The table below lists the mean nearest-neighbour distance and density of 19 crystals of space group I-42m, calculated with PET-OMat-S in UPET. The mean atomic mass requires no calculation of the crystal, as it is fixed by the chemical formula.

```
crystal      mean nearest-neighbour distance (Å)  mean atomic mass (u)  density (g/cm³)
Be3CdO4                                    1.754                 25.43            4.686
Zn2GeO4                                    1.844                 38.20            4.633
Na3PO4                                     1.849                 20.49            2.424
ZrTi3O8                                    1.907                 30.23            4.755
Al2GaInN4                                  1.959                 36.82            5.047
FeCu2GeS4                                  2.297                 47.98            4.263
Mg2AlCuS4                                  2.332                 33.42            2.667
AlCo4Si3Ge4                                2.369                 53.12            6.195
Mg2GaAgS4                                  2.379                 44.31            3.257
CoCu2GeSe4                                 2.411                 71.82            5.417
Cu2ZnSnSe4                                 2.463                 78.38            5.454
Mo3P                                       2.471                 79.71            9.057
Zn2GeSnAs4                                 2.504                 77.72            5.190
Ag3PTe4                                    2.644                108.12            5.734
CdAg2SiTe4                                 2.668                108.33            5.549
Zn2AlAuTe4                                 2.677                108.14            5.946
Cd4Te2SeS                                  2.682                101.98            5.292
Si2GeSn5                                   2.686                 90.29            4.908
Rb3VSe4                                    2.724                 77.90            2.880
```

The density ranges from 2.424 g/cm³ for Na3PO4 to 9.057 g/cm³ for Mo3P. Crystals with a higher density tend to have a higher mean atomic mass as well, although the relation is not strict.

Not every pair follows the trend, however. Al2GaInN4 has a higher density than Rb3VSe4, with 5.047 g/cm³ compared with 2.880 g/cm³, but its mean atomic mass of 36.82 u is lower than the 77.90 u of Rb3VSe4. The atoms of Rb3VSe4 occupy more room than those of Al2GaInN4 (44.9 Å³ against 12.1 Å³ per atom). This accounts for the lower density of Rb3VSe4, even though its atoms are heavier. The mean density is 3.870 g/cm³ for the 4 crystals that contain sulfur and 5.192 g/cm³ for all other crystals in the table.